Maximum shift of a host atom, defect formation energy and maximum atomic spin moment of chlorine interstitials in crystals that contain chlorine from calculation

We calculate the maximum shift of a host atom, defect formation energy and maximum atomic spin moment of 6 chlorine interstitials in crystals that contain chlorine with PBEsol, using VASP 6.6.1, and collect the results in the table below.

| crystal | crystal structure | defect | max. shift of a host atom (Å) | defect formation energy (eV) | max. spin moment of an atom (μB) |
|---|---|---|---|---|---|
| La2NCl3 | Ibam | Cl interstitial, cell of 25 atoms | 2.861 | 0.58 | 0.153 |
| BaSrCl4 | P4/mmm | Cl interstitial, cell of 25 atoms | 0.121 | 1.01 | 0.355 |
| CsCl | CsCl type | Cl interstitial, cell of 33 atoms | 0.644 | 1.15 | 0.368 |
| Na2CdCl4 | Pbam | Cl interstitial, cell of 29 atoms | 0.280 | 1.19 | 0.360 |
| K2MoCl6 | Fm-3m | Cl interstitial, cell of 37 atoms | 0.098 | 3.23 | 1.734 |
| CaCl2 | Pnnm | Cl interstitial, cell of 25 atoms | 0.729 | 4.62 | 0.399 |

As the maximum atomic spin moment rises, the defect formation energy tends to rise too. The Cl interstitial in CsCl and the Cl interstitial in Na2CdCl4 go against the tendency. The maximum atomic spin moment of the Cl interstitial in CsCl is larger (0.368 μB, compared with 0.360 μB), and still its defect formation energy is lower: 1.15 eV compared with 1.19 eV. The maximum atomic spin moment is largest for the Cl interstitial in K2MoCl6, at 1.734 μB, and smallest for the Cl interstitial in La2NCl3, at 0.153 μB.

We treat the defects as neutral and take the pure elements as the source and sink for added or removed atoms.